SIESTA calculations with PBE provided the Young's modulus, band gap and bulk modulus of the 6 crystals of three elements in the table.

```
crystal          structure  Young's modulus (GPa)  band gap (eV)  bulk modulus (GPa)
Fe3SnC               Pm-3m                    313            0.0                 223
BaRuO3    cubic perovskite                    219            0.0                 150
NiIr2Si6              Immm                    126            0.0                 172
NaLaO2            I4_1/amd                    104            3.2                  87
BaCd2As2             P-3m1                     73            0.2                  51
LiAgSe        half-Heusler                     40            0.3                  44
```

The table shows a tendency for the band gap and the Young's modulus to vary in opposite directions. Although NaLaO2 has a larger band gap than BaCd2As2 (3.2 eV and 0.2 eV), its Young's modulus of 104 GPa is higher than the 73 GPa of BaCd2As2.

PBE generally underestimates band gaps relative to experiment.